**Crystals of space group P4/mmm: Fermi velocity, density of states near the Fermi level and net spin moment per atom**

The calculations cover 8 crystals of space group P4/mmm. They were run with LDA in SIESTA. The table collects the resulting Fermi velocity, density of states near the Fermi level and net spin moment per atom. Before these calculations, all structures had been relaxed with PBE. Unlike the other columns, the mean atomic mass is not computed. It is taken from the formula.

```
crystal,mean atomic mass (u),mean Fermi velocity (×10⁵ m/s),DOS within 0.2 eV of the Fermi level (states/eV per atom),net moment per atom (μB)
Co2IrRu,103,3.6,1.47,0.3
Fe2CoNi,57,2.3,1.25,2.0
Fe2PdIr,103,3.0,1.16,1.5
TiFe2Mo,64,2.8,0.92,0.4
TaRuC2,77,2.5,0.81,0.0
FePd,81,4.5,0.72,1.6
Fe2PdPt,103,4.5,0.68,1.6
Al2CoRh,54,3.1,0.44,0.0
```

In this table, knowing the density of states near the Fermi level of a crystal tells us little about its net spin moment per atom.